# Poisson's ratio, elastic constant C44 and lattice parameter a of crystals of the Cu3Au type

Below are Poisson's ratio, elastic constant C44 and lattice parameter a for 13 crystals of the Cu3Au type. All numbers come from SevenNet-l3i5 calculations run in SevenNet 0.13.0.

```
crystal,Poisson's ratio,C44 (GPa),a (Å)
ScIn3,0.393,13.25,4.5363
MnAu3,0.419,24.89,4.0684
MnAg3,0.392,32.71,4.1040
MnZn3,0.386,43.03,3.8253
TiPd3,0.346,69.24,3.9293
VZn3,0.349,72.77,3.8326
Pd3Ru,0.365,75.61,3.9147
Cu3Pd,0.347,80.08,3.7163
Ir3Si,0.378,111.63,3.8274
PtW3,0.400,114.04,3.9977
ZrIr3,0.332,121.33,3.9863
NbIr3,0.345,126.28,3.9315
CoNi3,0.312,145.85,3.5136
```

Between ScIn3 (13.25 GPa) and CoNi3 (145.85 GPa) lies the whole spread of elastic constant C44 in this table. In general, the Poisson's ratio falls as the elastic constant C44 rises, with a few departures. Compare PtW3 with TiPd3. The elastic constant C44 of PtW3 is 114.04 GPa, that of TiPd3 69.24 GPa, and yet the Poisson's ratio of PtW3 (0.400) is higher than that of TiPd3 (0.346). Averaged over the 3 crystals that contain manganese, the elastic constant C44 is 33.54 GPa, against 93.01 GPa for the rest.